Listed: 17 crystals that contain zinc, with their band gaps from r2SCAN+D4 calculations in VASP. Before these calculations, the structures had been relaxed with PBEsol. No calculation is needed for the mean atomic mass, which follows from the formula.

```
crystal      structure  band gap (eV)  mean atomic mass (u)
CaZnCd2O4         Amm2           0.95                    49
LiZnPS4            I-4           3.02                    33
ZnCdC2O6           R32           3.89                    30
ZnCdTe2          I-42d           1.52                   108
MgZn3O4           Amm2           1.75                    36
ZnCdHgS3          P3m1           0.97                    79
ZnCd2HgTe4         I-4           0.91                   125
PrZn3Si2        P6/mmm           0.00                    66
Mg2ZnCdO4         P4mm           1.23                    36
MgZnO2              Cm           2.28                    30
Zn5SeS4            R3m           2.24                    53
Zn2Cd3Se2S3         Cm           1.59                    72
ZnCdC2O6           R-3           3.97                    30
ZnCd2CuO4         Amm2           0.15                    52
MgZn2S3          I-4m2           3.12                    42
Zn3Hg2SeS4        Imm2           0.96                    80
ZnO           wurtzite           1.23                    41
```

- ZnCdC2O6 (R-3) has the largest band gap in the table, 3.97 eV, and PrZn3Si2 the smallest, 0.00 eV.
- Crystals with a higher mean atomic mass mostly have a smaller band gap.
- This does not hold for ZnCdTe2 and ZnCd2CuO4. The mean atomic mass of ZnCdTe2, 108 u, exceeds the 52 u of ZnCd2CuO4, but the band gap of ZnCdTe2 is larger: 1.52 eV against 0.15 eV.
- A further counterexample is Zn5SeS4 compared with Mg2ZnCdO4. Its mean atomic mass is higher (53 u against 36 u), and its band gap is nevertheless larger (2.24 eV against 1.23 eV).
- Similar mean atomic mass, different band gap: Zn5SeS4 has 53 u and 2.24 eV, ZnCd2CuO4 has 52 u and 0.15 eV.